Calculated lattice parameter a, Poisson's ratio, elastic constant C12 and Debye temperature of crystals of space group P6/mmm that contain germanium

In MACE 0.3.16, with MACE-MPA-0, the lattice parameter a, Poisson's ratio, elastic constant C12 and Debye temperature were calculated for 10 crystals of space group P6/mmm that contain germanium, and the table reports the results.

```
crystal      a (Å)  Poisson's ratio  C12 (GPa)  elastic Debye temperature (K)
GaRh3Ge2    5.4552           0.3066      100.3                            365
GaIr3Ge2    5.4489           0.3295      144.5                            308
GaRu3Ge2    5.4461           0.3553      124.5                            313
MnIrGe2     5.3129           0.2847      100.6                            342
CdCo6Ge6    5.1120           0.3360      116.2                            367
NbCo6Ge6    5.0696           0.3095      129.7                            423
YMn6Si4Ge2  5.0686           0.2198       70.9                            496
TaCo6Ge6    5.0521           0.3185      147.1                            413
GaCo3Ge2    5.0345           0.2717      108.7                            454
MnCoGe2     5.0140           0.2562      101.1                            437
```

The Poisson's ratio and the elastic constant C12 tend to rise together: crystals with a higher Poisson's ratio mostly show a higher elastic constant C12. An exception is GaRu3Ge2 against TaCo6Ge6: GaRu3Ge2 has the higher Poisson's ratio of the two (0.3553 against 0.3185), yet its elastic constant C12 of 124.5 GPa is lower than that of TaCo6Ge6 (147.1 GPa).

Another exception is GaRh3Ge2 compared with GaCo3Ge2. Although the Poisson's ratio of GaRh3Ge2 is higher (0.3066 versus 0.2717), its elastic constant C12 (100.3 GPa) is lower than that of GaCo3Ge2 (108.7 GPa). Of the entries, 3 contain manganese, and their mean elastic constant C12 is 90.9 GPa, compared with 124.4 GPa for the remaining crystals. Down one group of the periodic table, the series GaCo3Ge2 108.7 GPa, GaRh3Ge2 100.3 GPa, GaIr3Ge2 144.5 GPa shows an elastic constant C12 that goes up at some steps and down at others. Of all entries, TaCo6Ge6 shows the highest elastic constant C12 and YMn6Si4Ge2 the lowest, with 147.1 GPa and 70.9 GPa respectively.